The table lists the surface energy, electron affinity, minimum direct gap and ionisation energy of 13 films with (010) faces, which we calculate with PBEsol in VASP.

```
crystal          crystal structure    film  surface energy (J/m²)  electron affinity (eV)  minimum direct gap (eV)  ionisation energy (eV)
AlIn4Sb2P3(010)                 Cm   6.4 Å                  0.598                    4.63                     0.65                     5.1
Ag2Se(010)                    Cmcm  11.6 Å                  0.221                    4.40                     0.74                     5.1
AlIn2SbP2(010)                Imm2   4.2 Å                  0.534                    3.63                     0.91                     4.5
Ga2In2BiP3(010)                 Cm   8.2 Å                  0.478                    3.84                     1.03                     4.8
Si2GeC(010)                     Cm   3.4 Å                  0.899                    4.09                     1.03                     4.9
Al2AsP(010)                 Pmc2_1  13.6 Å                  0.750                    4.09                     1.49                     5.4
HfTiO4(010)               P2_12_12  10.2 Å                  1.289                    3.90                     2.90                     6.8
LaYSc2O6(010)                   Cm   5.2 Å                  1.307                    1.53                     3.00                     4.4
LaNbO4(010)                   C2/c  17.1 Å                  1.001                    3.39                     3.51                     6.9
AlHO2(010)                    Pnma   4.3 Å                  1.818                    4.61                     3.91                     8.5
LuTaO4(010)                   P2/c   5.4 Å                  0.669                    3.17                     4.60                     7.8
CaF2(010)                     Pnma   5.3 Å                  0.616                    1.56                     6.91                     8.5
SrF2(010)                     Pnma   3.8 Å                  0.430                    1.49                     6.93                     8.4
```

A higher ionisation energy tends to go with a larger minimum direct gap in this set. AlIn4Sb2P3(010) and LaYSc2O6(010) run against this tendency: AlIn4Sb2P3(010) has the higher ionisation energy of the two (5.1 eV against 4.4 eV), yet its minimum direct gap, 0.65 eV, is smaller than that of LaYSc2O6(010), 3.00 eV.